## Minimum optical phonon frequency and effective electron mass computed for a set of crystals of space group Imm2

For 10 crystals of space group Imm2, the minimum optical phonon frequency and effective electron mass were calculated with r2SCAN using the unnamed plane-wave code, and the results are given below.

```
crystal     min. optical phonon at Γ (cm⁻¹)  electron mass (mₑ)
ZnCdHgSe3                              23.9                0.06
MgHg2S3                                25.4                0.13
GaIn4As2P3                             47.2                0.05
In3As2P                                55.9                0.03
AlGaInAs3                              62.1                0.07
Ga2In3P5                               62.2                0.10
Al5Sb2As3                              63.4                0.33
Al2Ga2InP5                             67.1                0.35
Ga2Se2S                                83.5                0.20
Al2Ga2InN5                            103.0                0.22
```

Crystals with a larger effective electron mass mostly had a higher minimum optical phonon frequency as well. One exception was ZnCdHgSe3: its effective electron mass was larger than that of In3As2P (0.06 mₑ against 0.03 mₑ), yet its minimum optical phonon frequency was lower (23.9 cm⁻¹ against 55.9 cm⁻¹). Averaged over the 4 crystals that contain aluminium, the effective electron mass was 0.24 mₑ. For the remaining crystals the mean was 0.10 mₑ. Of all entries, the effective electron mass of Al2Ga2InP5 was largest (0.35 mₑ), and that of In3As2P was smallest (0.03 mₑ).